The maximum shift of a host atom, maximum atomic spin moment and gap between filled and empty levels of the 6 point defects in crystals that contain sulfur in the following table are calculated values, obtained with r2SCAN as implemented in the unnamed code.

```
crystal     crystal structure                                               defect  max. shift of a host atom (Å)  max. spin moment of an atom (μB)  gap between filled and empty levels (eV)
CrCuS2                    R3m                  Cu-on-Cr antisite, cell of 28 atoms                           0.16                             2.723                                     0.000
MgS                    P6_3mc                    Mg interstitial, cell of 65 atoms                           0.26                             0.000                                     0.434
Na4SeSO8                 F222                    Na interstitial, cell of 29 atoms                           0.42                             0.289                                     1.354
BaLi2GeS4               I-42m                         Ba vacancy, cell of 31 atoms                           0.15                             0.122                                     0.000
ZnHg2TeS2                Imm2                  Te-on-Zn antisite, cell of 30 atoms                           0.58                             0.000                                     0.103
Mg2Cd3Se4S               Imm2  Cd vacancy (next to 1 S and 3 Se), cell of 29 atoms                           0.13                             0.341                                     0.000
```

At one end of the range stands the Te-on-Zn antisite in ZnHg2TeS2, whose maximum shift of a host atom of 0.58 Å is the largest in the table, and at the other end the Cd vacancy in Mg2Cd3Se4S, with 0.13 Å. The gap between filled and empty levels and the maximum shift of a host atom tend to rise together: where the gap between filled and empty levels is larger, the maximum shift of a host atom is mostly larger too. The Mg interstitial in MgS and the Te-on-Zn antisite in ZnHg2TeS2 go against this: the Mg interstitial in MgS has the larger gap between filled and empty levels of the two (0.434 eV against 0.103 eV), yet its maximum shift of a host atom is smaller (0.26 Å against 0.58 Å).